The calculations covered 13 point defects in crystals that contain nitrogen. They were done in VASP with PBEsol. The table records the change in volume per atom and density of states near the Fermi level for each.

```
crystal    crystal structure                                           defect  change in volume (%)  DOS within 0.4 eV of the Fermi level (states/eV per atom)
NbMoN2                 P-3m1                        W-doped, cell of 32 atoms                  0.16                                                        0.4
W4MoN5                 P-6m2                       Bi-doped, cell of 40 atoms                 13.02                                                        0.4
Hf4N3                 I4/mmm                                         12.5% Bi                  5.63                                                        0.5
Na3N                  P6/mmm                                          12.5% O                 -0.36                                                        0.1
Hf3NbN4                 C2/m                                         16.7% Na                  0.11                                                        0.2
Hf4CN3                  Cmmm                       Ta-doped, cell of 32 atoms                 -0.57                                                        0.3
B3PN2                   P3m1                       Si-doped, cell of 24 atoms                 -0.39                                                        0.1
WMoN2                  P-6m2                                         16.7% Sn                  4.80                                                        0.5
ZrHf2TiN4               Pmmm                                          6.25% C                  0.50                                                        0.3
ZrHf3N4                 Pmmm                                          12.5% C                  1.04                                                        0.3
Ti2CN                   R-3m                                         7.14% Mo                  0.29                                                        0.3
Zr8N5                  P-4m2                                         6.25% Sn                  0.97                                                        0.5
TaNb2CN2                Imm2  25% Hf, +1.5% biaxial strain in the (001) plane                  0.23                                                        0.4
```

We saw a tendency in the table. Where the change in volume per atom was larger, the density of states near the Fermi level was mostly higher too. ZrHf3N4 with 12.5% C went against this. Its change in volume per atom was larger than that of W-doped NbMoN2 (1.04 % against 0.16 %). Yet its density of states near the Fermi level was lower: 0.3 states/eV per atom against 0.4 states/eV per atom. Likewise, Bi-doped W4MoN5 did not follow the pattern when set against Zr8N5 with 6.25% Sn. Its change in volume per atom was larger: 13.02 % compared with 0.97 %. Its density of states near the Fermi level was nevertheless lower: 0.4 states/eV per atom compared with 0.5 states/eV per atom. Of all the crystals, Bi-doped W4MoN5 reached the largest change in volume per atom: 13.02 %. Ta-doped Hf4CN3 had the smallest change in volume per atom: -0.57 %.